I run AM05 calculations in SIESTA for 7 films with (11-20) faces, and the table shows the resulting density of states near the Fermi level and work function. For the structures, I rely on relaxations done with r2SCAN before the present calculations.

| crystal | crystal structure | film | DOS within 0.2 eV of the Fermi level (states/eV per atom) | work function (eV) |
|---|---|---|---|---|
| Ba2N(11-20) | R-3m | 5.9 Å | 0.535 | 0.39 |
| Ti2GaC(11-20) | P6_3/mmc | 7.6 Å | 0.772 | 2.67 |
| HfMoN2(11-20) | P-6m2 | 3.6 Å | 0.689 | 2.79 |
| TaAlSiC(11-20) | R3m | 9.1 Å | 0.327 | 3.83 |
| Nb2CS(11-20) | P6_3/mmc | 6.5 Å | 0.711 | 3.95 |
| Al3CuPt(11-20) | P3m1 | 4.2 Å | 0.387 | 4.43 |
| ScCu2N2Cl(11-20) | P-6m2 | 4.8 Å | 0.769 | 4.50 |

The work function tells you little about the density of states near the Fermi level here. The two show no clear link in this table.